The values in this table are work function, band gap and surface energy for 16 films that contain arsenic, calculated in GPAW at the PBEsol level.

```
crystal          crystal structure    film  work function (eV)  band gap (eV)  surface energy (J/m²)
Ta2AsP(100)                   Imm2   8.4 Å                 4.8           0.00                   2.74
ZrCuSiAs(100)               P4/nmm   7.3 Å                 4.6           0.00                   1.81
IrAs2(010)                  P2_1/c   9.1 Å                 5.0           0.00                   1.59
Cr2SbAs(100)                Pmn2_1   5.5 Å                 4.5           0.00                   1.42
LiFeAs(100)                 P4/nmm   7.5 Å                 4.2           0.00                   1.39
AlB2AsP2(010)                 Imm2   5.2 Å                 5.2           0.00                   1.19
GaCuPtAs(11-20)               P3m1   5.7 Å                 4.8           0.00                   1.09
BaNi2AsP(100)                 I4mm   5.9 Å                 3.4           0.00                   0.97
SnAs(110)                rock salt   6.1 Å                 4.6           0.00                   0.72
BaCu2As2(101)               I4/mmm  11.8 Å                 4.4           0.00                   0.71
PtAs(11-20)              NiAs type   7.8 Å                 4.4           0.00                   0.68
Al3BiAs2(100)                I-4m2   6.2 Å                 4.6           0.00                   0.66
Al3InAs4(100)               I4/mmm   5.4 Å                 4.9           0.00                   0.40
As3P(10-11)                   R-3m  16.2 Å                 4.4           0.00                   0.35
Cu2AsBr(11-20)                P3m1   3.5 Å                 4.9           0.00                   0.30
AgAsPI(110)                   Pmm2   8.2 Å                 5.2           0.00                   0.08
```

The surface energy does not say much about the work function here. The two do not follow any clear pattern.